Computed band gap and lattice parameter a for crystals with the half-Heusler structure

Here we look at 15 crystals with the half-Heusler structure. For each one, r2SCAN calculations in GPAW gave the band gap and lattice parameter a shown in the table.

| crystal | band gap (eV) | a (Å) |
|---|---|---|
| ScNiP | 0.694 | 5.6557 |
| BaHF | 4.071 | 6.2589 |
| CuClF | 0.000 | 5.5572 |
| YOF | 6.348 | 5.3637 |
| HfPdPb | 0.360 | 6.4086 |
| PbClF | 4.284 | 6.5399 |
| ScAuGe | 0.387 | 6.2393 |
| HfPdSn | 0.483 | 6.3253 |
| CdCuSb | 0.000 | 6.3091 |
| ZrPtGe | 1.322 | 6.1664 |
| NaZnP | 1.060 | 6.0781 |
| VFeSb | 0.620 | 5.7620 |
| TiNiSn | 0.544 | 5.9035 |
| NiPtSi | 0.000 | 5.5764 |
| LuPdBi | 0.000 | 6.6111 |

Knowing the lattice parameter a of a crystal here tells you little about its band gap. BaHF and ScAuGe have nearly the same lattice parameter a (6.2589 Å and 6.2393 Å), but their band gap differs clearly: 4.071 eV against 0.387 eV.